For 9 crystals that contain oxygen, we calculated the transverse speed of sound and Young's modulus with PBE, using the unnamed code. The results are collected in the table below. The mean atomic mass is given for reference and follows from the formula, not from the calculations.

| crystal | structure | transverse speed of sound (km/s) | Young's modulus (GPa) | mean atomic mass (u) |
|---|---|---|---|---|
| KBa4P3O | I4/mcm | 2.1 | 46 | 77.48 |
| Ca2TiSnO6 | Pmm2 | 2.4 | 69 | 34.27 |
| NbAlPb2O6 | Amm2 | 2.2 | 114 | 63.03 |
| Ba2Hf2S5O | I4/mmm | 2.9 | 123 | 80.79 |
| In2O3 | Fdd2 | 2.6 | 127 | 55.53 |
| YGa3O6 | R3 | 3.3 | 166 | 39.41 |
| Si3GeN4O2 | P1 | 5.1 | 203 | 24.49 |
| SiSn3O8 | P2/m | 3.9 | 245 | 42.68 |
| Si3GeO8 | P2/m | 6.1 | 428 | 23.74 |

As a rule, though not without exceptions, the crystals with the higher transverse speeds of sound also show the higher Young's moduli. Ca2TiSnO6 runs against this trend. Its transverse speed of sound is higher than that of NbAlPb2O6 (2.4 km/s against 2.2 km/s), yet its Young's modulus is lower (69 GPa against 114 GPa). Taking only the 3 crystals that contain silicon, the mean Young's modulus comes to 292 GPa. Over all other entries it is 108 GPa. The Young's modulus ranges from 46 GPa for KBa4P3O to 428 GPa for Si3GeO8.